### Density and volume per atom calculated for crystals that contain silicon

The values in the table were obtained from PBE calculations in VASP 6.6.1 and cover the density and volume per atom of 14 crystals that contain silicon. The column for mean atomic mass was filled in from the formulas, not from the calculations.

```json
[
  {"crystal": "Si3N4", "structure": "Pm-3m", "density (g/cm³)": 4.17, "mean atomic mass (u)": 20.0, "volume per atom (Å³)": 7.98},
  {"crystal": "SiCN", "structure": "Pnma", "density (g/cm³)": 3.68, "mean atomic mass (u)": 18.0, "volume per atom (Å³)": 8.14},
  {"crystal": "Si4N3", "structure": "P-43m", "density (g/cm³)": 3.55, "mean atomic mass (u)": 22.1, "volume per atom (Å³)": 10.31},
  {"crystal": "PdW2Si5", "structure": "C2/m", "density (g/cm³)": 9.05, "mean atomic mass (u)": 76.8, "volume per atom (Å³)": 14.09},
  {"crystal": "Ti7Si16", "structure": "Cm", "density (g/cm³)": 3.84, "mean atomic mass (u)": 34.1, "volume per atom (Å³)": 14.76},
  {"crystal": "TaSi5", "structure": "P6/mmm", "density (g/cm³)": 6.01, "mean atomic mass (u)": 53.6, "volume per atom (Å³)": 14.80},
  {"crystal": "Co2Si", "structure": "Cmmm", "density (g/cm³)": 5.40, "mean atomic mass (u)": 48.7, "volume per atom (Å³)": 14.96},
  {"crystal": "SiP2", "structure": "Pnnm", "density (g/cm³)": 3.08, "mean atomic mass (u)": 30.0, "volume per atom (Å³)": 16.20},
  {"crystal": "Nb2Si2O", "structure": "P4/mmm", "density (g/cm³)": 4.45, "mean atomic mass (u)": 51.6, "volume per atom (Å³)": 19.27},
  {"crystal": "Si2As", "structure": "Pnnm", "density (g/cm³)": 3.75, "mean atomic mass (u)": 43.7, "volume per atom (Å³)": 19.34},
  {"crystal": "GaSi2S2", "structure": "P-6m2", "density (g/cm³)": 2.51, "mean atomic mass (u)": 38.0, "volume per atom (Å³)": 25.18},
  {"crystal": "Zr2HfSi2", "structure": "P-3m1", "density (g/cm³)": 5.46, "mean atomic mass (u)": 83.4, "volume per atom (Å³)": 25.37},
  {"crystal": "Y3Si2F", "structure": "P6mm", "density (g/cm³)": 3.31, "mean atomic mass (u)": 57.0, "volume per atom (Å³)": 28.58},
  {"crystal": "SiSn2", "structure": "P-3m1", "density (g/cm³)": 4.78, "mean atomic mass (u)": 88.5, "volume per atom (Å³)": 30.74}
]
```

- Of the crystals in the table, SiSn2 had the largest volume per atom, at 30.74 Å³, and Si3N4 the smallest volume per atom, at 7.98 Å³.
- On the whole, the volume per atom was larger where the mean atomic mass was higher, although the tendency was not strict.
- Against this tendency, PdW2Si5 had a higher mean atomic mass than GaSi2S2 (76.8 u against 38.0 u) but a volume per atom that was smaller (14.09 Å³ against 25.18 Å³).
- The tendency was also broken by TaSi5 and Si2As. At 53.6 u, the mean atomic mass of TaSi5 was higher than the 43.7 u of Si2As, but the volume per atom of TaSi5, at 14.80 Å³, was smaller than the 19.34 Å³ found for Si2As.
- We compared the 3 crystals that contain nitrogen with the rest: their mean volume per atom was 8.81 Å³, compared with 20.30 Å³ for the others.

Volumes calculated with PBE are usually slightly larger than measured, so the densities reported here were likely slightly low.